Calculated values of the Young's modulus, density, elastic constant C12 and elastic constant C44 are given below for 6 crystals with the rock-salt structure. They were obtained with PBE, using GPAW 26.7.0.

```json
[
  {"crystal": "MoC", "Young's modulus (GPa)": 415.1, "density (g/cm³)": 8.620, "C12 (GPa)": 168.39, "C44 (GPa)": 118.37},
  {"crystal": "ZrAs", "Young's modulus (GPa)": 151.7, "density (g/cm³)": 6.772, "C12 (GPa)": 33.19, "C44 (GPa)": 32.64},
  {"crystal": "AgBr", "Young's modulus (GPa)": 24.2, "density (g/cm³)": 6.249, "C12 (GPa)": 32.23, "C44 (GPa)": 7.29},
  {"crystal": "ScSe", "Young's modulus (GPa)": 102.6, "density (g/cm³)": 5.033, "C12 (GPa)": 25.39, "C44 (GPa)": 22.22},
  {"crystal": "BaSe", "Young's modulus (GPa)": 53.6, "density (g/cm³)": 4.839, "C12 (GPa)": 13.37, "C44 (GPa)": 15.77},
  {"crystal": "NaCl", "Young's modulus (GPa)": 36.2, "density (g/cm³)": 2.119, "C12 (GPa)": 12.27, "C44 (GPa)": 12.44}
]
```

The density ranges from 2.119 g/cm³ for NaCl to 8.620 g/cm³ for MoC. Arranged by the density, the crystals appear in precisely the order obtained by arranging them by the elastic constant C12.